**Calculated band gap and maximum atomic spin moment for crystals that contain gadolinium**

We start from 14 crystals that contain gadolinium. For each of them the table gives the band gap and maximum atomic spin moment, calculated at the HSE06 level with the unnamed code.

| crystal | band gap (eV) | max. spin moment of an atom (μB) |
|---|---|---|
| Gd4BiSbC4 (P4/mmm) | 0.0 | 6.972 |
| Gd4BiSbO4 (Pmmn) | 0.0 | 6.930 |
| Gd2C (R-3m) | 0.0 | 7.175 |
| Gd2BiO2 (I4/mmm) | 0.0 | 6.932 |
| Gd2SbO2 (I4/mmm) | 0.0 | 6.930 |
| Gd3GaO6 (Cm) | 4.2 | 6.915 |
| GdGa3O6 (C2/m) | 4.4 | 6.925 |
| GdGaO3 (C2/m) | 4.7 | 6.914 |
| Gd2O3 (P-3m1) | 5.3 | 6.921 |
| Gd2O3 (R-3c) | 5.4 | 6.930 |
| Gd3GaO6 (R3) | 5.4 | 6.939 |
| GdGaO3 (R3c) | 5.6 | 6.935 |
| GdScO3 (Pnma) | 6.1 | 6.931 |
| Gd3YSc4O12 (Pm) | 6.2 | 6.931 |

For these crystals, the band gap and the maximum atomic spin moment appear to vary independently of each other. If we take only the 3 crystals that contain antimony, we find a mean band gap of 0.0 eV, compared with 4.3 eV for all others.